Table of estimated Vickers hardness and density for crystals that contain boron

Calculations with MACE-MPA-0 in MACE gave estimated Vickers hardness and density for 10 crystals that contain boron, as tabulated below.

```
crystal              estimated Vickers hardness (GPa)  density (g/cm³)
In4BAsP4 (Imm2)                                  3.48              4.7
In3B2As3P2 (R3m)                                 3.49              4.9
GaB3P4 (P-43m)                                   9.46              3.5
InBAsP (I2_12_12_1)                              3.44              4.9
Ga2InBSb4 (P3m1)                                 3.45              5.5
AlGaB2N4 (Cm)                                   19.71              4.3
Ga3BP3N (Amm2)                                   5.47              4.2
InBSb2 (R3m)                                     2.17              5.8
InB4Sb4P (I-4)                                   4.89              5.8
Al2InBAs4 (Cm)                                   4.26              4.4
```

Averaged over the 3 crystals that contain antimony, density is 5.7 g/cm³. Over the other crystals it is 4.4 g/cm³. The table shows a tendency for estimated Vickers hardness to be lower where density is higher. Compare InB4Sb4P and In4BAsP4: InB4Sb4P has the higher density (5.8 g/cm³, 4.7 g/cm³), yet its estimated Vickers hardness of 4.89 GPa is higher than that of In4BAsP4, 3.48 GPa.